Formation energy and longitudinal speed of sound for a set of crystals that contain arsenic

Unnamed-code calculations at the PBEsol level gave the formation energy and longitudinal speed of sound of 7 crystals that contain arsenic shown in the table.

```
crystal      structure  formation energy (eV/atom)  longitudinal speed of sound (km/s)
Al3In5As4P4         Cm                      -0.292                                4.96
Ga3In2AsN4          P1                      -0.193                                5.83
ScPd7As2        I4/mmm                      -0.598                                4.84
AlAs              Pa-3                      -0.316                                5.62
Si3As3N         P6_3/m                      -0.044                                5.49
Ga7As6P             R3                      -0.328                                5.04
LiAsSe2           C2/m                      -0.550                                3.38
```

The longitudinal speed of sound and the formation energy tend to increase together: crystals with a higher longitudinal speed of sound mostly have a higher formation energy. The trend is broken by Ga3In2AsN4 and Si3As3N. With 5.83 km/s, Ga3In2AsN4 has a higher longitudinal speed of sound than Si3As3N with 5.49 km/s, but the formation energy of Ga3In2AsN4 (-0.193 eV/atom) is lower than that of Si3As3N (-0.044 eV/atom). The highest formation energy in the table is that of Si3As3N, -0.044 eV/atom, and the lowest is that of ScPd7As2, -0.598 eV/atom.